The table lists Young's modulus and elastic constant C13 for 11 crystals of space group P4/mmm. I calculated all values with EAM in LAMMPS 22 Jul 2025.

| crystal | Young's modulus (GPa) | C13 (GPa) |
|---|---|---|
| MgZr2Ti | 89 | 87.3 |
| NiAu2Pd | 109 | 149.2 |
| FeNiAu2 | 110 | 135.7 |
| TiFePd6 | 120 | 152.3 |
| FeAgPd6 | 134 | 162.0 |
| Fe4Co3Ni | 164 | 158.4 |
| Fe8Co7Pd | 171 | 168.7 |
| Fe8Co7Ni | 174 | 164.0 |
| Fe9CoPd2 | 189 | 156.4 |
| Fe8Co7Pt | 192 | 176.8 |
| W3Mo | 382 | 192.7 |

The Young's modulus is highest for W3Mo, with 382 GPa, and lowest for MgZr2Ti, with 89 GPa. The Young's modulus and the elastic constant C13 tend to rise together in this table. Fe9CoPd2 and FeAgPd6 go against this. Fe9CoPd2 has the higher Young's modulus (189 GPa against 134 GPa), yet its elastic constant C13 is lower: 156.4 GPa against 162.0 GPa. In the series Fe8Co7Ni 174 GPa, Fe8Co7Pd 171 GPa, Fe8Co7Pt 192 GPa, one element steps down its group, but the Young's modulus does not move in one direction.